## Calculated mean nearest-neighbour distance and density of crystals of space group P4/mmm that contain oxygen

This entry gives the calculated mean nearest-neighbour distance and density for 8 crystals of space group P4/mmm that contain oxygen, obtained with PET-OMat-S in UPET 0.3.1. Unlike the other columns, the mean atomic mass follows directly from the formula, not from the calculations.

| crystal | mean nearest-neighbour distance (Å) | density (g/cm³) | mean atomic mass (u) |
|---|---|---|---|
| BaAl2SnO6 | 2.0355 | 6.05 | 40.60 |
| La3TiAl2O9 | 2.0686 | 6.37 | 44.17 |
| ScNbSn2O6 | 2.1587 | 5.71 | 47.13 |
| Sr2NbSnO6 | 2.2201 | 5.75 | 48.29 |
| SrCdO2 | 2.4870 | 6.14 | 58.01 |
| Ba2ScTaO6 | 2.1905 | 6.87 | 59.66 |
| SrEuO2 | 2.5732 | 6.61 | 67.89 |
| Ba3CdP2O | 2.5875 | 4.30 | 86.05 |

The mean nearest-neighbour distance and the density show no clear relation in this table. The mean nearest-neighbour distance hardly differs between SrEuO2 and Ba3CdP2O, at 2.5732 Å and 2.5875 Å, while the density differs clearly, at 6.61 g/cm³ and 4.30 g/cm³.